# Distance to the site's neighbours and substitution energy of bismuth-doped crystals that contain selenium

What follows are the calculated distance to the site's neighbours and substitution energy of 8 bismuth-doped crystals that contain selenium. The method was rVV10, and the program was the unnamed code.

```
crystal,crystal structure,defect,mean distance to neighbours (Å),substitution energy (eV)
Sb2Te2Se,R-3m,"Bi-doped, cell of 35 atoms",3.1053,-0.27
TaSe2,P-6m2,"Bi-doped, cell of 36 atoms",3.0796,2.12
GeSb2Te2Se2,–,"Bi-doped, sheet, cell of 28 atoms",3.0316,0.73
MoTeSe,P-6m2,"Bi-doped, cell of 24 atoms",2.9193,1.22
WMo2Te4Se2,P-6m2,"Bi-doped, cell of 36 atoms",2.9153,1.27
Ge4TeSeS2,Pm,"Bi-doped, cell of 32 atoms",2.8623,1.09
NbWTeSe3,P3m1,"Bi-doped, cell of 24 atoms",2.8472,2.81
PdSe2,Pa-3,"Bi-doped, cell of 24 atoms",2.7630,-0.14
```

Sorting the crystals by substitution energy does not sort them by distance to the site's neighbours in any recognisable way. At the top of the distance to the site's neighbours scale sits Bi-doped Sb2Te2Se, with 3.1053 Å. At the bottom sits Bi-doped PdSe2, with 2.7630 Å. The defects carry no charge. Their energies refer to atoms exchanged with the pure elements.